Calculated density, volume per atom and electronic permittivity for crystals that contain nitrogen

This table contains 18 crystals that contain nitrogen with their density, volume per atom and electronic permittivity, calculated with PBEsol in ABINIT.

| crystal | structure | density (g/cm³) | volume per atom (Å³) | electronic relative permittivity |
|---|---|---|---|---|
| ScAlIn2N4 | R-3m | 6.640 | 11.178 | 8.450 |
| ScInN2 | R-3m | 6.572 | 11.862 | 9.111 |
| YScInN3 | P3m1 | 6.355 | 12.659 | 9.388 |
| YScInN3 | Imm2 | 6.327 | 12.716 | 9.526 |
| ScAlInN3 | P3m1 | 5.921 | 10.693 | 8.197 |
| GaBAsN | Cm | 5.635 | 12.484 | 10.309 |
| Sc2AlInN4 | C2/m | 5.518 | 10.823 | 8.382 |
| YGaN2 | P-4m2 | 5.357 | 14.463 | 7.202 |
| ScInN2 | P3m1 | 5.322 | 14.649 | 6.920 |
| ScInN2 | P-4m2 | 5.259 | 14.823 | 6.881 |
| GaAl3N4 | Pm-3m | 5.001 | 8.578 | 5.788 |
| GaAlN2 | P3m1 | 4.739 | 10.925 | 5.150 |
| YScN2 | P3m1 | 4.441 | 15.131 | 7.159 |
| YAlN2 | P3m1 | 4.237 | 14.098 | 6.224 |
| AlN | rock salt | 4.117 | 8.267 | 5.090 |
| BN | wurtzite | 3.501 | 5.885 | 4.578 |
| AlN | wurtzite | 3.255 | 10.456 | 4.533 |
| AlN | zinc blende | 3.247 | 10.480 | 4.607 |

Electronic permittivity ranges from 4.533 for AlN (wurtzite) to 10.309 for GaBAsN. Crystals with a higher electronic permittivity tend to have a higher density. The tendency does not hold for GaBAsN compared with ScAlIn2N4. Although GaBAsN has the higher electronic permittivity (10.309, against 8.450 for ScAlIn2N4), its density of 5.635 g/cm³ is lower than the 6.640 g/cm³ of ScAlIn2N4. Mean electronic permittivity: 8.357 for the 8 crystals that contain indium, 6.064 for the rest.